Table of density of states near the Fermi level and defect formation energy for hydrogen interstitials

Below are the density of states near the Fermi level and defect formation energy of 8 hydrogen interstitials. They were calculated, not measured. The method was PBEsol, and the program was GPAW 26.7.0.

```
crystal	crystal structure	defect	DOS within 0.4 eV of the Fermi level (states/eV per atom)	defect formation energy (eV)
Si3C	P3m1	H interstitial, cell of 37 atoms	0.197	0.280
YTiGe	P4/nmm	H interstitial, cell of 25 atoms	0.983	-0.909
Hf	fcc	H interstitial, cell of 28 atoms	1.354	-0.716
Nb2AlCu	Pmmm	H interstitial, cell of 33 atoms	0.595	-0.547
BaSrNb2O6	P4/mmm	H interstitial, cell of 31 atoms	0.229	1.438
CoNiSi4	Pmmn	H interstitial, cell of 25 atoms	0.157	0.918
LuH2	I4/mmm	H interstitial, −2% biaxial strain in the (001) plane, cell of 25 atoms	0.172	-0.358
Si	I4_1/amd	H interstitial, cell of 33 atoms	0.374	0.761
```

Crystals with a higher density of states near the Fermi level mostly have a lower defect formation energy. The H interstitial in BaSrNb2O6 does not fit this pattern when set beside the H interstitial in LuH2. Its density of states near the Fermi level is higher, 0.229 states/eV per atom against 0.172 states/eV per atom. Its defect formation energy is higher, 1.438 eV against -0.358 eV. The 3 crystals that contain silicon have a mean defect formation energy of 0.653 eV. The others have a mean of -0.218 eV. The highest defect formation energy in the table belongs to the H interstitial in BaSrNb2O6, with 1.438 eV. The lowest belongs to the H interstitial in YTiGe, with -0.909 eV. Each defect is neutral. Its energy counts exchanged atoms against the pure elements.